Table of Poisson's ratio, density of states near the Fermi level, Debye temperature and longitudinal speed of sound for crystals that contain gold

This table holds Poisson's ratio, density of states near the Fermi level, Debye temperature and longitudinal speed of sound for 8 crystals that contain gold. The values come from PBEsol calculations run in VASP 6.6.1.

```json
[
  {"crystal": "Be5Au (F-43m)", "Poisson's ratio": 0.1665, "DOS within 0.2 eV of the Fermi level (states/eV per atom)": 0.2, "elastic Debye temperature (K)": 650.20, "longitudinal speed of sound (km/s)": 6.61},
  {"crystal": "AuPt (WC type)", "Poisson's ratio": 0.3838, "DOS within 0.2 eV of the Fermi level (states/eV per atom)": 0.5, "elastic Debye temperature (K)": 222.82, "longitudinal speed of sound (km/s)": 3.85},
  {"crystal": "ZnAlAu (half-Heusler)", "Poisson's ratio": 0.4237, "DOS within 0.2 eV of the Fermi level (states/eV per atom)": 0.3, "elastic Debye temperature (K)": 178.98, "longitudinal speed of sound (km/s)": 3.81},
  {"crystal": "LiAuSn (P6_3/mmc)", "Poisson's ratio": 0.3889, "DOS within 0.2 eV of the Fermi level (states/eV per atom)": 0.3, "elastic Debye temperature (K)": 169.60, "longitudinal speed of sound (km/s)": 3.15},
  {"crystal": "CdAu (Pmma)", "Poisson's ratio": 0.4105, "DOS within 0.2 eV of the Fermi level (states/eV per atom)": 0.3, "elastic Debye temperature (K)": 161.54, "longitudinal speed of sound (km/s)": 3.23},
  {"crystal": "Au8Pt (I4/mmm)", "Poisson's ratio": 0.4257, "DOS within 0.2 eV of the Fermi level (states/eV per atom)": 0.3, "elastic Debye temperature (K)": 161.30, "longitudinal speed of sound (km/s)": 3.39},
  {"crystal": "AuS (zinc blende)", "Poisson's ratio": 0.4625, "DOS within 0.2 eV of the Fermi level (states/eV per atom)": 0.8, "elastic Debye temperature (K)": 107.96, "longitudinal speed of sound (km/s)": 3.35},
  {"crystal": "AuSn (CsCl type)", "Poisson's ratio": 0.4697, "DOS within 0.2 eV of the Fermi level (states/eV per atom)": 0.4, "elastic Debye temperature (K)": 83.43, "longitudinal speed of sound (km/s)": 2.84}
]
```

The Debye temperature and the longitudinal speed of sound tend to rise together: a higher Debye temperature usually comes with a higher longitudinal speed of sound. The tendency does not hold for LiAuSn and Au8Pt. The Debye temperature of LiAuSn is higher, at 169.60 K against 161.30 K, but its longitudinal speed of sound is lower: 3.15 km/s against 3.39 km/s. Of all entries, Be5Au has the highest longitudinal speed of sound (6.61 km/s) and AuSn the lowest longitudinal speed of sound (2.84 km/s).